Debye temperature, Grüneisen parameter and mean nearest-neighbour distance for a set of crystals of space group Pm-3m

This table records the Debye temperature, Grüneisen parameter and mean nearest-neighbour distance calculated for 9 crystals of space group Pm-3m. VASP was used with r2SCAN throughout.

| crystal | elastic Debye temperature (K) | Grüneisen parameter at 300 K | mean nearest-neighbour distance (Å) |
|---|---|---|---|
| CaPb3F8 | 268.1 | 2.2 | 2.4480 |
| CaCd3F8 | 365.9 | 1.9 | 2.3448 |
| Ni3PtSi8 | 393.2 | 1.8 | 2.3587 |
| Ca3CdF8 | 455.1 | 1.7 | 2.3538 |
| Sc3InO | 461.2 | 1.7 | 2.4057 |
| Sc3GaO | 521.8 | 1.6 | 2.3536 |
| TiGa3N4 | 656.1 | 2.3 | 2.1312 |
| Ti3GaN4 | 779.9 | 2.0 | 2.1275 |
| Ti3AlN4 | 987.0 | 2.0 | 2.1033 |

Where the Debye temperature was higher, the mean nearest-neighbour distance was usually smaller. Sc3InO and CaCd3F8 went against this. With a Debye temperature of 461.2 K, Sc3InO exceeded CaCd3F8, at 365.9 K, yet the mean nearest-neighbour distance of Sc3InO was 2.4057 Å and thus larger than the 2.3448 Å of CaCd3F8. Averaged over the 3 crystals that contain titanium, the Debye temperature was 807.7 K. For the rest it was 410.9 K.